**Volume per atom, minimum optical phonon frequency and minimum direct gap of crystals that contain tin**

Unnamed-code calculations with r2SCAN gave the volume per atom, minimum optical phonon frequency and minimum direct gap of the 10 crystals that contain tin tabulated below.

```
crystal                volume per atom (Å³)  min. optical phonon at Γ (cm⁻¹)  minimum direct gap (eV)
Sc2TiSnO7 (Cm)                       13.752                               86                     4.79
ZrSnO4 (Pc)                          11.823                              136                     3.85
Zn4SiSnO8 (I-4)                      12.334                               81                     2.41
SiSn3O8 (Cmmm)                       10.908                              132                     2.11
Ge3SnO8 (Pmmm)                       10.025                              112                     1.95
Ge3Sn3N8 (P-6)                       14.296                              -58                     1.17
ThPtSn (half-Heusler)                26.169                              108                     0.88
Cd2Sn2AsP3 (C2)                      26.188                               55                     0.57
Si5Sn7 (C2)                          28.307                               53                     0.54
Ag2SnTe3 (Cmc2_1)                    33.669                               21                     0.24
```

ZrSnO4 has the highest minimum optical phonon frequency in the table (136 cm⁻¹), Ge3Sn3N8 the lowest minimum optical phonon frequency (-58 cm⁻¹). Crystals with a larger volume per atom mostly have a lower minimum optical phonon frequency. The tendency fails for ZrSnO4 compared with Ge3SnO8: volume per atom 11.823 Å³ against 10.025 Å³, yet minimum optical phonon frequency 136 cm⁻¹ against 112 cm⁻¹, so its minimum optical phonon frequency is higher despite its larger volume per atom. The same reversal holds for ThPtSn relative to Zn4SiSnO8: a larger volume per atom (26.169 Å³ against 12.334 Å³) together with a higher minimum optical phonon frequency (108 cm⁻¹ against 81 cm⁻¹). Averaged over the 5 crystals that contain oxygen, the minimum optical phonon frequency is 109 cm⁻¹. Over the others it is 36 cm⁻¹. A negative phonon frequency in the table represents an imaginary mode, so the structure is unstable in its present form.